Here we look at 7 crystals of space group Amm2 that contain nitrogen. For each one, the density of states near the Fermi level, volume per atom and density were calculated with PBEsol, using Quantum ESPRESSO 7.5.

| crystal | DOS within 0.2 eV of the Fermi level (states/eV per atom) | volume per atom (Å³) | density (g/cm³) |
|---|---|---|---|
| Zr2HfRuN2 | 0.670 | 14.299 | 9.48 |
| ZrVW2N2 | 0.586 | 12.525 | 11.88 |
| Zr2HfTiN2 | 0.502 | 14.643 | 8.26 |
| TaVWN3 | 0.399 | 9.725 | 13.03 |
| Nb3CN2 | 0.260 | 11.469 | 7.69 |
| Ta3CN2 | 0.220 | 11.438 | 14.10 |
| Nb3V2N5 | 0.148 | 9.763 | 7.66 |

The highest density of states near the Fermi level in this table is that of Zr2HfRuN2, 0.670 states/eV per atom, while the lowest is that of Nb3V2N5, 0.148 states/eV per atom. The density of states near the Fermi level and the volume per atom tend to rise together in this table, although not without exception. Compare TaVWN3 with Ta3CN2. Although TaVWN3 has the higher density of states near the Fermi level of the two (0.399 states/eV per atom and 0.220 states/eV per atom), its volume per atom of 9.725 Å³ is smaller than the 11.438 Å³ of Ta3CN2. Among the crystals in the table, 3 contain zirconium. Their mean density of states near the Fermi level is 0.586 states/eV per atom, whereas the mean for the others is 0.257 states/eV per atom.